We calculated the change in volume per atom and substitution energy of 10 carbon-doped crystals that contain nitrogen with PBE. The calculations were run in Quantum ESPRESSO 7.5. The results are in the table.

| crystal | crystal structure | defect | change in volume (%) | substitution energy (eV) |
|---|---|---|---|---|
| Si3N4 | P6_3/m | C-doped, cell of 42 atoms | 0.9 | 3.299 |
| YSc2N3 | C2/m | C-doped, cell of 24 atoms | 0.9 | 3.652 |
| BN | wurtzite | C-doped, cell of 36 atoms | 0.8 | 4.232 |
| YSc4N5 | R-3m | C-doped, cell of 30 atoms | 0.8 | 3.733 |
| GaInN2 | R3m | C-doped, cell of 28 atoms | 0.6 | 3.130 |
| YIn3N4 | Pm-3m | C-doped, cell of 32 atoms | 0.6 | 3.062 |
| YScGaN3 | P3m1 | C-doped, −3% biaxial strain in the (0001) plane, cell of 24 atoms | 0.5 | 3.434 |
| MoN | P6_3mc | C-doped, cell of 32 atoms | 0.2 | 0.816 |
| Al3PN2 | P3m1 | C-doped, cell of 24 atoms | 0.0 | 1.673 |
| ZnGeN2 | R3m | C-doped, cell of 28 atoms | -0.3 | 1.151 |

There is a trend in the table. Crystals with a larger change in volume per atom tend to have a higher substitution energy. The trend does not hold for C-doped Si3N4 and C-doped BN. C-doped Si3N4 has a change in volume per atom of 0.9 % and C-doped BN one of 0.8 %. Still, the substitution energy of C-doped Si3N4 is lower: 3.299 eV against 4.232 eV. The mean substitution energy is 3.606 eV for the 3 crystals that contain scandium. It is 2.480 eV for the other crystals. The substitution energy is highest for C-doped BN, at 4.232 eV. It is lowest for C-doped MoN, at 0.816 eV. We only look at neutral defects. Their energies refer to exchange of atoms with the pure elements.